## Sheets that contain sulfur: in-plane Young's modulus and mean nearest-neighbour distance from calculations

What you see in the table are the in-plane Young's modulus and mean nearest-neighbour distance of 19 sheets that contain sulfur, calculated with PET-MAD-S 1.6 using UPET 0.3.1.

| crystal | in-plane Young's modulus (N/m) | mean nearest-neighbour distance (Å) |
|---|---|---|
| Ga6Te2Se3S | 67.74 | 2.45 |
| W2SeS3 | 133.17 | 2.43 |
| ZnSnS2 | 66.02 | 2.42 |
| GaAuSeS | 9.88 | 2.45 |
| GeSnS4 | 71.06 | 2.46 |
| NbS2I2 | 37.21 | 2.49 |
| ZrS2 | 73.63 | 2.57 |
| TiS3 | 89.77 | 2.24 |
| Zr2SeS3 | 65.13 | 2.59 |
| NbS2Br2 | 44.50 | 2.39 |
| NbSeS | 56.76 | 2.52 |
| NbS2Cl2 | 52.83 | 2.33 |
| HfSeS | 68.82 | 2.59 |
| ZrSeS | 70.15 | 2.61 |
| Mo3SeS5 | 120.21 | 2.42 |
| HgSnS2 | 30.48 | 2.55 |
| TaS2 | 86.31 | 2.47 |
| Ta2CS2 | 183.93 | 2.34 |
| WSeS | 126.47 | 2.45 |

The in-plane Young's modulus spans from 9.88 N/m for GaAuSeS up to 183.93 N/m for Ta2CS2. If you look for a relation between the in-plane Young's modulus and the mean nearest-neighbour distance here, you won't find a clear one.